## Crystals of space group I-4m2: elastic constant C13 and minimum optical phonon frequency

For 14 crystals of space group I-4m2, I ran SevenNet-l3i5 calculations in SevenNet and collected the elastic constant C13 and minimum optical phonon frequency in the table below.

```json
[
  {"crystal": "ErTaO4", "C13 (GPa)": 125, "min. optical phonon at Γ (cm⁻¹)": 21.7},
  {"crystal": "TiVO4", "C13 (GPa)": 113, "min. optical phonon at Γ (cm⁻¹)": 19.8},
  {"crystal": "Ge4Sn", "C13 (GPa)": 43, "min. optical phonon at Γ (cm⁻¹)": 38.0},
  {"crystal": "WMoC", "C13 (GPa)": 171, "min. optical phonon at Γ (cm⁻¹)": 92.5},
  {"crystal": "FeCoB2", "C13 (GPa)": 171, "min. optical phonon at Γ (cm⁻¹)": 142.1},
  {"crystal": "GdPdRuSi2", "C13 (GPa)": 116, "min. optical phonon at Γ (cm⁻¹)": 91.8},
  {"crystal": "MnCoB2", "C13 (GPa)": 183, "min. optical phonon at Γ (cm⁻¹)": 114.0},
  {"crystal": "HfNbO4", "C13 (GPa)": 143, "min. optical phonon at Γ (cm⁻¹)": 101.0},
  {"crystal": "Sc2Ga2SbN5", "C13 (GPa)": 120, "min. optical phonon at Γ (cm⁻¹)": 24.0},
  {"crystal": "Zn5TeS4", "C13 (GPa)": 54, "min. optical phonon at Γ (cm⁻¹)": 44.5},
  {"crystal": "B7SbN6", "C13 (GPa)": 170, "min. optical phonon at Γ (cm⁻¹)": 56.8},
  {"crystal": "ZrSi2Ge3", "C13 (GPa)": 67, "min. optical phonon at Γ (cm⁻¹)": 32.2},
  {"crystal": "LaTaSi2O8", "C13 (GPa)": 119, "min. optical phonon at Γ (cm⁻¹)": 93.5},
  {"crystal": "Co2PtIr", "C13 (GPa)": 222, "min. optical phonon at Γ (cm⁻¹)": 108.8}
]
```

There is a tendency for the minimum optical phonon frequency to be higher where the elastic constant C13 is higher. Compare ErTaO4 with Zn5TeS4: at 125 GPa against 54 GPa, the elastic constant C13 of ErTaO4 is higher, while its minimum optical phonon frequency of 21.7 cm⁻¹ is lower than the 44.5 cm⁻¹ of Zn5TeS4.

A further exception is TiVO4 compared with Ge4Sn. Its elastic constant C13 is higher (113 GPa vs. 43 GPa), while its minimum optical phonon frequency is lower (19.8 cm⁻¹ vs. 38.0 cm⁻¹). A close match in elastic constant C13 does not mean a close minimum optical phonon frequency. Sc2Ga2SbN5 and LaTaSi2O8 have 120 GPa and 119 GPa, but 24.0 cm⁻¹ and 93.5 cm⁻¹. Not all of these crystals are necessarily possible to make, and calculations like these cannot decide that. Some exist only on paper.